The following table collects the calculated c-axis thermal expansion coefficient at 300 K and c-axis lattice thermal conductivity at 300 K of 9 crystals that contain lithium. The calculations were carried out in VASP at the PBEsol level.

```
crystal  structure  c-axis thermal expansion coefficient at 300 K (×10⁻⁶/K)  c-axis lattice thermal conductivity at 300 K (W/(m K))
CsLiSe      P4/nmm                                                     25.9                                                       1
RbLiSe      P4/nmm                                                     26.2                                                       1
KLiSe       P4/nmm                                                     25.5                                                       2
KLiS        P4/nmm                                                     24.2                                                       2
LiIO3         P6_3                                                     43.7                                                       3
BaLiAs       P-6m2                                                     18.5                                                       4
LiNbO2    P6_3/mmc                                                     17.7                                                       5
LiBeP       P4/nmm                                                     19.1                                                       6
LiTaO3         R3c                                                      1.8                                                       8
```

The c-axis lattice thermal conductivity at 300 K and the c-axis thermal expansion coefficient at 300 K tend to move in opposite directions across the table. Of LiIO3 and CsLiSe, it is LiIO3 that has the higher c-axis lattice thermal conductivity at 300 K (3 W/(m K), against 1 W/(m K) for CsLiSe). Its c-axis thermal expansion coefficient at 300 K, however, is larger: 43.7 ×10⁻⁶/K against 25.9 ×10⁻⁶/K.

Along KLiSe 25.5 ×10⁻⁶/K, RbLiSe 26.2 ×10⁻⁶/K, CsLiSe 25.9 ×10⁻⁶/K, where only one element changes by descending one group of the periodic table, the c-axis thermal expansion coefficient at 300 K neither rises nor falls consistently. The c-axis thermal expansion coefficient at 300 K ranges from 1.8 ×10⁻⁶/K for LiTaO3 to 43.7 ×10⁻⁶/K for LiIO3.